**Maximum atomic spin moment, band gap on the k-point mesh and formation energy of selected crystals that contain tin**

Using PBE+U within VASP, we calculated the maximum atomic spin moment, band gap on the k-point mesh and formation energy of 12 crystals that contain tin. The results are collected in the table. Zero stands for any gap under 0.1 eV.

| crystal | max. spin moment of an atom (μB) | gap on the k-point mesh (eV) | formation energy (eV/atom) |
|---|---|---|---|
| Sr2VSn2O6 (Cmce) | 1.0 | 0.19 | -2.40 |
| Ni3Cu2SnO8 (P6_3mc) | 1.6 | 0.00 | -1.21 |
| Ba5NiSn3O12 (P31m) | 1.7 | 1.95 | -2.47 |
| Cs2Co3SnF12 (R-3m) | 2.8 | 2.18 | -2.69 |
| FeSnP2O8 (P2_1/m) | 3.8 | 1.64 | -2.39 |
| La3FeSnO8 (Cmcm) | 4.2 | 1.68 | -3.01 |
| LiFeSnO4 (Imma) | 4.3 | 1.87 | -2.02 |
| Mn3SnAs4O16 (Pm) | 4.6 | 0.21 | -1.81 |
| K4Eu2SnBi4 (Cm) | 6.8 | 0.12 | -0.52 |
| GdIrSn (Pnma) | 6.9 | 0.00 | -0.78 |
| Gd3NiSn2 (Pnma) | 7.0 | 0.00 | -0.65 |
| GdMn4Fe2Sn6 (Cmm2) | 7.0 | 0.00 | -0.11 |

- The formation energy of Sr2VSn2O6 (-2.40 eV/atom) is close to that of FeSnP2O8 (-2.39 eV/atom), whereas their maximum atomic spin moment values, 1.0 μB and 3.8 μB, are distinctly different.
- A higher formation energy is, for the most part, accompanied by a larger maximum atomic spin moment.
- This tendency is not without exceptions. Although Ni3Cu2SnO8 has the higher formation energy (-1.21 eV/atom against -3.01 eV/atom for La3FeSnO8), its maximum atomic spin moment of 1.6 μB is smaller than that of La3FeSnO8, 4.2 μB.